# Crystals that contain silicon: mean nearest-neighbour distance, density and density of states near the Fermi level

The mean nearest-neighbour distance, density and density of states near the Fermi level of 8 crystals that contain silicon were calculated with BLYP, using SIESTA, and are collected in the table. The mean atomic mass needs no calculation beyond the formula itself.

```
crystal             mean nearest-neighbour distance (Å)  mean atomic mass (u)  density (g/cm³)  DOS within 0.2 eV of the Fermi level (states/eV per atom)
NiSi (P2_13)                                       2.43                  43.4            5.917                                                        0.4
NiSi (P6_3/mmc)                                    2.30                  43.4            4.440                                                        0.6
NiSi (zinc blende)                                 2.27                  43.4            4.015                                                        0.5
NiSi (CsCl type)                                   2.50                  43.4            5.964                                                        0.4
NiSi (NiAs type)                                   2.40                  43.4            5.338                                                        0.5
V3Si (Pm-3n)                                       2.46                  45.2            5.526                                                        1.6
CoNiIrSi6 (I4mm)                                   2.40                  53.2            5.968                                                        0.3
HfSi (Pnma)                                        2.63                 103.3            9.574                                                        0.2
```

At 1.6 states/eV per atom, the density of states near the Fermi level of V3Si is the highest in the table. That of HfSi, 0.2 states/eV per atom, is the lowest. There is a general tendency for the density to decrease as the density of states near the Fermi level increases. The tendency does not hold for V3Si and NiSi (zinc blende). Although V3Si has the higher density of states near the Fermi level of the two (1.6 states/eV per atom, 0.5 states/eV per atom), its density of 5.526 g/cm³ is higher than the 4.015 g/cm³ of NiSi (zinc blende).